# Table of Fermi velocity, lattice parameter b and volume per atom for crystals of space group C2/m

The table below lists Fermi velocity, lattice parameter b and volume per atom for 15 crystals of space group C2/m. All values were calculated with PBEsol in the unnamed code.

```
crystal,mean Fermi velocity (×10⁵ m/s),b (Å),volume per atom (Å³)
GaIn,13.89,3.469,22.2
AgAu3,11.92,2.877,16.9
Al3Cu,10.98,2.800,14.7
Na,10.02,3.722,36.4
Al2CuRh,6.99,2.853,13.5
IrRu,6.59,2.683,13.7
RhIr3,5.69,2.700,13.9
Al2PtRh,5.21,2.892,14.2
Ta2Br,4.05,3.335,18.6
FePd,3.78,2.707,13.2
TiAl,3.23,2.930,15.9
V2GeC,3.19,2.958,11.8
CoCuAg2,2.82,2.680,14.0
CoRh,2.74,2.622,12.2
CoNi2Pt,2.61,2.596,11.8
```

The Fermi velocity of GaIn is the highest here, 13.89 ×10⁵ m/s. The Fermi velocity of CoNi2Pt is the lowest, 2.61 ×10⁵ m/s. Crystals with a larger volume per atom mostly have a higher Fermi velocity as well. It is a tendency, not a strict rule. TiAl and Al2CuRh go against this. TiAl has the larger volume per atom, 15.9 Å³ against 13.5 Å³. Yet its Fermi velocity is lower, 3.23 ×10⁵ m/s against 6.99 ×10⁵ m/s.